Worked example: defect formation energy, maximum shift of a host atom and outward shift of the neighbours of molybdenum vacancies

In this exercise we work with 6 molybdenum vacancies, whose defect formation energy, maximum shift of a host atom and outward shift of the neighbours were computed at the PET-OMat-S level in UPET.

```json
[
  {"crystal": "Mo", "crystal structure": "bcc", "defect": "Mo vacancy, cell of 31 atoms", "defect formation energy (eV)": 2.93, "max. shift of a host atom (Å)": 0.021, "mean outward shift of neighbours (Å)": -0.02},
  {"crystal": "TaW6Mo", "crystal structure": "R-3m", "defect": "Mo vacancy, cell of 31 atoms", "defect formation energy (eV)": 3.74, "max. shift of a host atom (Å)": 0.038, "mean outward shift of neighbours (Å)": -0.03},
  {"crystal": "TiMoC2", "crystal structure": "R-3m", "defect": "Mo vacancy, cell of 27 atoms", "defect formation energy (eV)": 3.74, "max. shift of a host atom (Å)": 0.063, "mean outward shift of neighbours (Å)": 0.00},
  {"crystal": "ZrMo2", "crystal structure": "I4_1/amd", "defect": "Mo vacancy, −0.8% biaxial strain in the (001) plane, cell of 23 atoms", "defect formation energy (eV)": 2.82, "max. shift of a host atom (Å)": 0.085, "mean outward shift of neighbours (Å)": -0.06},
  {"crystal": "W2MoSi6", "crystal structure": "C222", "defect": "Mo vacancy, cell of 35 atoms", "defect formation energy (eV)": 2.80, "max. shift of a host atom (Å)": 0.101, "mean outward shift of neighbours (Å)": -0.07},
  {"crystal": "TaW2Mo2N5", "crystal structure": "P3m1", "defect": "Mo vacancy (site 2 of 2), cell of 39 atoms", "defect formation energy (eV)": -0.60, "max. shift of a host atom (Å)": 0.169, "mean outward shift of neighbours (Å)": 0.01}
]
```

Reading down the column, the Mo vacancy in TaW2Mo2N5 has the largest maximum shift of a host atom, 0.169 Å, and the Mo vacancy in Mo the smallest, 0.021 Å. Next, set maximum shift of a host atom against defect formation energy. On the whole, the crystals with a larger maximum shift of a host atom are those with a lower defect formation energy. Compare the Mo vacancy in TiMoC2 with the Mo vacancy in Mo. With 0.063 Å against 0.021 Å, the Mo vacancy in TiMoC2 has the larger maximum shift of a host atom, and still its defect formation energy is higher: 3.74 eV against 2.93 eV.

All defects here are neutral. Their energies refer to atoms exchanged with the pure elements.